We calculate the volume per atom and density of 7 crystals of space group Cm. We use SevenNet-0 and run the calculations in SevenNet. The table below shows the results. The column of mean atomic mass needs no calculation. The formula determines it.

| crystal | volume per atom (Å³) | density (g/cm³) | mean atomic mass (u) |
|---|---|---|---|
| YScB2N4 | 12.3 | 3.57 | 26.44 |
| Ga3InN4 | 12.8 | 6.18 | 47.50 |
| Hf2TiVO8 | 13.5 | 5.97 | 48.65 |
| TaNbO5 | 14.4 | 5.83 | 50.55 |
| ZrHf2TiO8 | 13.8 | 6.26 | 52.01 |
| Nb4As3P | 17.6 | 7.42 | 78.42 |
| ZnCd3Se4 | 28.3 | 5.27 | 89.81 |

ZnCd3Se4 has the largest volume per atom in the table, at 28.3 Å³. YScB2N4 has the smallest, at 12.3 Å³. Crystals with a larger volume per atom mostly have a higher mean atomic mass as well. ZrHf2TiO8 has a volume per atom of 13.8 Å³ and a mean atomic mass of 52.01 u. TaNbO5 has a larger volume per atom, 14.4 Å³. Its mean atomic mass, 50.55 u, is nonetheless lower. This pair goes against the trend.